Table of minimum direct gap, ionisation energy and surface energy for films that contain tellurium

Here are the minimum direct gap, ionisation energy and surface energy of 13 films that contain tellurium, as obtained from PBEsol calculations with GPAW.

\begin{tabular}{lrrrrr}
\hline
crystal & crystal structure & film & minimum direct gap (eV) & ionisation energy (eV) & surface energy (J/m²) \\
\hline
MgZn2Te3(11-20) & P3m1 & 8.7 Å & 2.0 & 5.4 & 0.319 \\
SnPb2TeSe2(010) & Imm2 & 12.4 Å & 0.6 & 4.3 & 0.176 \\
Mg2Cd3Te3Se2(010) & Cm & 4.5 Å & 2.3 & 5.7 & 0.303 \\
GeTe2O6(010) & P2\_1/c & 13.7 Å & 2.5 & 6.8 & 0.822 \\
MgTe2(110) & Pa-3 & 5.0 Å & 1.2 & 5.0 & 0.441 \\
LiInTe2(11-20) & P3m1 & 4.5 Å & 2.2 & 5.8 & 0.229 \\
YAgTe2(100) & P-42\_1m & 3.5 Å & 1.0 & 5.0 & 0.637 \\
GaCuTeS(11-20) & R3m & 6.0 Å & 0.3 & 5.0 & 0.353 \\
NaBiTe2(11-20) & R3m & 10.5 Å & 1.0 & 5.0 & 0.043 \\
BaAl2Te4(100) & I422 & 16.9 Å & 1.7 & 5.4 & 0.218 \\
ZnCd2Te2Se(11-20) & P3m1 & 8.8 Å & 1.4 & 5.4 & 0.284 \\
Ge4Sn2Te3Se3(010) & Cm & 12.5 Å & 0.6 & 4.6 & 0.308 \\
GaInTe5(100) & I-4 & 7.9 Å & 1.2 & 5.3 & 0.237 \\
\hline
\end{tabular}

There is a tendency for the minimum direct gap to be larger where the ionisation energy is higher. The trend breaks for GaCuTeS(11-20) and SnPb2TeSe2(010). Although GaCuTeS(11-20) has the higher ionisation energy of the two (5.0 eV and 4.3 eV), its minimum direct gap is smaller, at 0.3 eV against 0.6 eV. Of all entries, GeTe2O6(010) has the largest minimum direct gap (2.5 eV), while the minimum direct gap of GaCuTeS(11-20) is smallest (0.3 eV).